### Volume per atom and density of crystals of space group P4/nmm, calculated values

This brief covers 11 crystals of space group P4/nmm. Their volume per atom and density, as listed in the table, were calculated with PBEsol in GPAW.

| crystal | volume per atom (Å³) | density (g/cm³) |
|---|---|---|
| Na2BrCl | 23.996 | 2.791 |
| BaMgSi | 27.383 | 3.835 |
| CsMnP | 29.258 | 4.140 |
| SrSnP | 27.710 | 4.740 |
| KCdSb | 30.863 | 4.901 |
| NiRuSi4 | 13.939 | 5.403 |
| CaZn2Ga2 | 18.588 | 5.544 |
| BaCdPF | 21.738 | 5.724 |
| ZrNF | 11.867 | 5.794 |
| ZrS | 17.221 | 5.944 |
| TiCd | 18.064 | 7.367 |

Crystals with a larger volume per atom tend to have a lower density. The tendency does not hold for KCdSb and Na2BrCl. Although KCdSb has a larger volume per atom (30.863 Å³, against 23.996 Å³ for Na2BrCl), its density of 4.901 g/cm³ is higher than the 2.791 g/cm³ of Na2BrCl. Density is the mean atomic mass divided by the volume per atom. For KCdSb, the larger volume per atom is outweighed by a heavier mean atomic mass, 91.09 u compared with 40.33 u for Na2BrCl, and KCdSb is therefore the denser crystal. A further exception concerns BaCdPF and NiRuSi4. BaCdPF has the larger volume per atom (21.738 Å³ against 13.939 Å³), yet its density (5.724 g/cm³) is higher than that of NiRuSi4 (5.403 g/cm³). The higher density of BaCdPF relative to NiRuSi4 arises despite its larger volume per atom. The explanation lies wholly in the mean atomic mass, which is 74.93 u for BaCdPF and 45.35 u for NiRuSi4. The volume per atom ranges from 11.867 Å³ for ZrNF to 30.863 Å³ for KCdSb. Separating the table into the 3 crystals that contain phosphorus and the rest gives mean values of volume per atom of 26.235 Å³ and 20.240 Å³, respectively.